Table of lattice parameter a and density for crystals with the cubic perovskite structure

VASP 6.6.1 calculations with PBEsol+D3(BJ) gave the lattice parameter a and density of the 7 crystals with the cubic perovskite structure tabulated below.

| crystal | a (Å) | density (g/cm³) |
|---|---|---|
| CsPbI3 | 6.140 | 5.17 |
| LaAlO3 | 3.746 | 6.76 |
| CsCdF3 | 4.439 | 5.74 |
| CsGeI3 | 5.740 | 5.15 |
| AlSbO3 | 3.693 | 6.49 |
| CsSnI3 | 6.021 | 4.81 |
| SrSnO3 | 4.044 | 6.38 |

LaAlO3 has the highest density in the table (6.76 g/cm³), CsSnI3 the lowest density (4.81 g/cm³). Density and lattice parameter a tend to run opposite ways: a higher density mostly means a smaller lattice parameter a. The tendency fails for CsPbI3 compared with CsGeI3: density 5.17 g/cm³ against 5.15 g/cm³, yet lattice parameter a 6.140 Å against 5.740 Å, so its lattice parameter a is larger despite its higher density. Down the group, the density changes without a steady direction: CsGeI3 5.15 g/cm³, CsSnI3 4.81 g/cm³, CsPbI3 5.17 g/cm³. The density averages 6.54 g/cm³ among the 3 crystals that contain oxygen and 5.22 g/cm³ among the others.